This table holds calculated maximum atomic spin moment and volume per atom for 15 crystals that contain oxygen. The method is PBE+U, the program VASP.

| crystal | structure | max. spin moment of an atom (μB) | volume per atom (Å³) |
|---|---|---|---|
| LiV4Cr3O12 | P1 | 3.04 | 10.46 |
| Ni3Cu2SnO8 | P6_3mc | 1.62 | 10.88 |
| SrCa3Mn4O12 | Pm | 3.19 | 11.06 |
| V2MnSnO6 | P2_1/m | 4.61 | 11.06 |
| MgCoGeO4 | Pnma | 2.74 | 11.30 |
| Mg2Fe2OF6 | Fd-3m | 3.78 | 11.79 |
| Ca6Co3RhO12 | R-3 | 3.04 | 11.96 |
| TiVMn4O8 | P1 | 4.60 | 12.03 |
| VFeGeO4 | P2_12_12_1 | 3.75 | 12.11 |
| SrNiPO5 | C2 | 2.01 | 13.59 |
| FeAg2SiO4 | Pc | 3.72 | 13.81 |
| Ba3V2Ge4O14 | C2 | 1.87 | 14.88 |
| Na5VO4 | Pmmn | 1.86 | 15.04 |
| Ba2NiOF5 | C2/c | 1.43 | 15.59 |
| RbNa2FeO3 | Pnma | 4.10 | 15.96 |

Of all entries, RbNa2FeO3 has the largest volume per atom (15.96 Å³) and LiV4Cr3O12 the smallest (10.46 Å³). The volume per atom does not follow the maximum atomic spin moment in any clear way here. Averaged over the 3 crystals that contain manganese, the volume per atom is 11.38 Å³, against 13.11 Å³ for the others.